### Estimated Vickers hardness, Debye temperature, density and longitudinal speed of sound of crystals that contain gallium

The table lists the estimated Vickers hardness, Debye temperature, density and longitudinal speed of sound of 13 crystals that contain gallium, calculated with PET-OMat-S in UPET.

| crystal | estimated Vickers hardness (GPa) | elastic Debye temperature (K) | density (g/cm³) | longitudinal speed of sound (km/s) |
|---|---|---|---|---|
| GaBN2 (P3m1) | 18 | 773.61 | 5.1 | 8.687 |
| GaB3P4 (P-43m) | 15 | 733.63 | 3.4 | 8.724 |
| Al2GaIn3N6 (Cm) | 12 | 519.14 | 5.7 | 6.630 |
| AlGa6P4N3 (R3m) | 8 | 462.40 | 4.3 | 6.207 |
| Ga3AsP2 (Imm2) | 7 | 379.49 | 4.4 | 5.447 |
| Ga5BAs6 (P3m1) | 6 | 333.75 | 5.1 | 4.867 |
| AlGa2SbAs2 (Cm) | 5 | 305.21 | 4.7 | 4.659 |
| GaInAsP (Pmm2) | 5 | 298.58 | 4.8 | 4.644 |
| Ga4SbAs3 (Amm2) | 5 | 290.70 | 5.1 | 4.406 |
| Ga2InAs3 (I-4m2) | 5 | 275.63 | 5.2 | 4.330 |
| Ga3InSb3As (Amm2) | 4 | 236.52 | 5.3 | 3.867 |
| AlGa2InSb4 (Pmm2) | 4 | 228.56 | 5.0 | 3.824 |
| Ga3In3Sb5As (Cm) | 3 | 214.25 | 5.3 | 3.652 |

In most cases, a crystal with a higher Debye temperature also has a higher longitudinal speed of sound. The tendency does not hold for GaBN2 and GaB3P4: GaBN2 has the higher Debye temperature, 773.61 K against 733.63 K, but a lower longitudinal speed of sound, 8.687 km/s against 8.724 km/s. At the top of the range of longitudinal speed of sound is GaB3P4 with 8.724 km/s. At the bottom is Ga3In3Sb5As with 3.652 km/s.